Below are 13 point defects in crystals that contain tellurium with their maximum gap near the Fermi level and outward shift of the neighbours. The values come from r2SCAN calculations in VASP.

| crystal | crystal structure | defect | max. gap near the Fermi level (eV) | mean outward shift of neighbours (Å) |
|---|---|---|---|---|
| Mg2ZnCd2Te5 | Cm | Te vacancy (next to 1 Cd, 2 Mg and 1 Zn), cell of 29 atoms | 2.027 | -0.24 |
| Mg2Cd2Te3S | Pmm2 | Te vacancy (site 2 of 2), cell of 31 atoms | 1.847 | -0.21 |
| Li2ZrTeO6 | R3 | Te vacancy, cell of 39 atoms | 1.621 | 0.26 |
| ZnCd3Te4 | Amm2 | Zn vacancy, cell of 31 atoms | 1.353 | -0.08 |
| Al2TeSe | – | Te vacancy, sheet, cell of 35 atoms | 1.305 | -0.37 |
| Cd5Te4Se | R3m | Cd vacancy (site 3 of 5), cell of 29 atoms | 1.262 | -0.04 |
| As2Te3 | – | Te vacancy (site 2 of 2), sheet, cell of 29 atoms | 1.255 | -0.35 |
| Zn6TeSe3S2 | P3m1 | S-on-Se antisite (site 1 of 3), cell of 36 atoms | 0.803 | -0.09 |
| InTlTe2 | I4/mcm | In-on-Tl antisite, cell of 32 atoms | 0.801 | -0.01 |
| Cd6TeSe3S2 | Pm | S-on-Se antisite (site 3 of 3), cell of 24 atoms | 0.778 | -0.08 |
| Ge6Te5Se | Cm | Ge-on-Te antisite (site 3 of 5), cell of 36 atoms | 0.462 | -0.23 |
| ZnCd3Te3Se | R3m | Te-on-Zn antisite, cell of 32 atoms | 0.312 | 0.26 |
| InBi2SbTe6 | – | Te vacancy (next to 4 Bi, 1 In and 1 Sb), sheet, cell of 19 atoms | 0.253 | -0.11 |

The maximum gap near the Fermi level and the outward shift of the neighbours appear unrelated for these crystals.